**Sheets that contain selenium: calculated band gap, ionisation energy and electron affinity**

This table gives the band gap, ionisation energy and electron affinity of 16 sheets that contain selenium, as obtained from r2SCAN+rVV10 calculations carried out in VASP. Before these calculations, the structures were relaxed with a different method, PBE+D3(BJ).

```
crystal,form,band gap (eV),ionisation energy (eV),electron affinity (eV)
TiSeS,single layer,0.752,6.5,5.73
SnSe2,3 layers,0.903,6.2,5.34
GeSn3Se8,2 layers,0.504,6.2,5.66
ZrSe2,2 layers,0.557,5.8,5.29
ZrHfSe4,2 layers,0.617,5.8,5.20
ZrHf3Se8,2 layers,0.669,5.8,5.14
HfSe2,5 layers,0.678,5.8,5.12
Bi2TeSe2,2 layers,0.973,5.7,4.76
Bi2Se3,3 layers,0.592,5.7,5.09
Sc2CdSe4,single layer,1.568,5.7,4.10
BiSb3Te2Se4,2 layers,0.681,5.4,4.68
Hf2TeSe3,single layer,0.240,5.3,5.07
Bi4Te4SeS,2 layers,0.732,5.3,4.55
WSe2,"turned 180°, Se over a hollow",1.494,5.2,3.71
BiSb3Te5Se,single layer,0.869,5.1,4.25
PtSe2,2 layers,0.357,5.1,4.71
```

The largest electron affinity in the table belongs to TiSeS, with 5.73 eV, and the smallest electron affinity to WSe2, with 3.71 eV. Looking down the table, one sees that the electron affinity mostly follows the ionisation energy: crystals with a higher ionisation energy usually have a larger electron affinity. Sc2CdSe4 is an exception to this trend: its ionisation energy is higher than that of PtSe2 (5.7 eV against 5.1 eV), yet its electron affinity is smaller (4.10 eV against 4.71 eV).